## Comparing surface energy, band gap and electron affinity in films with (11-20) faces

This table collects calculated values for 13 films with (11-20) faces. The properties shown are surface energy, band gap and electron affinity, and every value comes from PBEsol calculations in Quantum ESPRESSO.

| crystal | crystal structure | film | surface energy (J/m²) | band gap (eV) | electron affinity (eV) |
|---|---|---|---|---|---|
| GaInAsN(11-20) | R3m | 7.2 Å | 0.028 | 0.2 | 4.378 |
| Al4GaAs2P3(11-20) | R3m | 5.9 Å | 0.943 | 0.3 | 5.177 |
| InCuSe2(11-20) | R3m | 8.2 Å | 0.348 | 0.3 | 4.524 |
| GeTe(11-20) | R3m | 6.2 Å | 0.459 | 0.4 | 4.412 |
| GaIn4As4P(11-20) | R3m | 6.3 Å | 0.606 | 0.4 | 4.622 |
| AlGaIn2N4(11-20) | R3m | 5.0 Å | 1.614 | 0.5 | 4.524 |
| Pb5Te4Se(11-20) | R-3m | 4.5 Å | 0.266 | 1.1 | 3.610 |
| YZnPO(11-20) | R-3m | 5.8 Å | 1.097 | 1.2 | 3.130 |
| Ga2InSbP2(11-20) | P3m1 | 4.1 Å | 0.385 | 1.6 | 3.785 |
| AgInTe2(11-20) | P3m1 | 4.6 Å | 0.207 | 1.7 | 3.724 |
| AlIn4AsP4(11-20) | R3m | 4.1 Å | 0.555 | 1.8 | 3.700 |
| LaYS3(11-20) | P3m1 | 9.0 Å | 0.667 | 2.2 | 2.723 |
| BaCaF4(11-20) | R-3m | 10.3 Å | 0.374 | 5.5 | 0.867 |

In this table, a larger band gap mostly comes with a smaller electron affinity. We should read this as a tendency, since not every pair of crystals follows it. We can see an exception when we compare GaIn4As4P(11-20) with GaInAsN(11-20). GaIn4As4P(11-20) has the larger band gap (0.4 eV against 0.2 eV), and yet its electron affinity of 4.622 eV is larger than the 4.378 eV of GaInAsN(11-20). We find another exception in Ga2InSbP2(11-20) and Pb5Te4Se(11-20). Although the band gap is larger for Ga2InSbP2(11-20) (1.6 eV) than for Pb5Te4Se(11-20) (1.1 eV), the electron affinity of Ga2InSbP2(11-20), 3.785 eV, is larger than that of Pb5Te4Se(11-20), which is 3.610 eV.